Calculated densities of states near the Fermi level of crystals of two elements

We calculated the densities of states near the Fermi level of 13 crystals of two elements with vdW-DF-cx in SIESTA. The results are collected in the table. The geometries were taken from an earlier relaxation with PBEsol. Mean atomic masses are obtained from the chemical formula, not from the calculations.

| crystal | structure | DOS within 0.2 eV of the Fermi level (states/eV per atom) | mean atomic mass (u) |
|---|---|---|---|
| LaGe2 | I4/mmm | 0.507 | 94.72 |
| V3Au | Pm-3n | 1.764 | 87.45 |
| PdF2 | P4_2/mnm | 0.760 | 48.14 |
| NiSi | P2_13 | 0.331 | 43.39 |
| NiSi | Pmmn | 0.273 | 43.39 |
| Ta3Au | Pm-3n | 1.394 | 184.95 |
| Nb2N | P-31m | 0.385 | 66.61 |
| ScP | rock salt | 0.129 | 37.97 |
| LaAu3 | P6_3/mmc | 0.428 | 182.45 |
| ZrHf5 | P-6m2 | 0.807 | 163.95 |
| SiSn | I-4m2 | 0.393 | 73.40 |
| InCo | CsCl type | 0.774 | 86.88 |
| CuIr | P-3m1 | 0.787 | 127.88 |

Of the crystals listed, V3Au has the highest density of states near the Fermi level (1.764 states/eV per atom) and ScP the lowest (0.129 states/eV per atom). In general, the mean atomic mass is higher where the density of states near the Fermi level is higher.

The tendency fails for V3Au and LaAu3. Although V3Au has the higher density of states near the Fermi level, 1.764 states/eV per atom against 0.428 states/eV per atom, its mean atomic mass of 87.45 u is lower than the 182.45 u of LaAu3. The 3 crystals that contain gold have a mean density of states near the Fermi level of 1.195 states/eV per atom. For the others, the mean is 0.515 states/eV per atom.